### Minimum direct gap, electron affinity, ionisation energy and mean nearest-neighbour distance of films that contain oxygen

The following table gives the minimum direct gap, electron affinity, ionisation energy and mean nearest-neighbour distance of 7 films that contain oxygen, as calculated with PBEsol in Quantum ESPRESSO 7.5.

| crystal | crystal structure | film | minimum direct gap (eV) | electron affinity (eV) | ionisation energy (eV) | mean nearest-neighbour distance (Å) |
|---|---|---|---|---|---|---|
| KLaC2O6(100) | Pmn2_1 | 5.1 Å | 3.67 | 2.3 | 5.869 | 1.51 |
| SiO2(10-10) | R32 | 4.6 Å | 3.68 | 3.5 | 7.160 | 1.61 |
| HfSiO4(110) | F-43m | 11.7 Å | 0.94 | 4.6 | 5.500 | 1.67 |
| Al2O3(0001) | – | 9 Å, Al at the surface | 4.89 | 1.8 | 6.644 | 1.80 |
| TiO2(10-11) | P3_121 | 3.9 Å | 2.71 | 4.8 | 7.470 | 1.86 |
| GaAuO3(010) | Cc | 18.8 Å | 1.39 | 5.0 | 6.316 | 1.92 |
| Zn2CdO3(110) | I4/mmm | 4.5 Å | 1.34 | 4.7 | 5.073 | 2.11 |

Among these crystals, Al2O3(0001) had the smallest electron affinity (1.8 eV) and GaAuO3(010) the largest (5.0 eV). The electron affinity and the mean nearest-neighbour distance tended to rise together: where the electron affinity was larger, the mean nearest-neighbour distance was usually larger as well. An exception to this tendency was SiO2(10-10): its electron affinity was larger than that of Al2O3(0001) (3.5 eV against 1.8 eV), yet its mean nearest-neighbour distance was smaller (1.61 Å against 1.80 Å).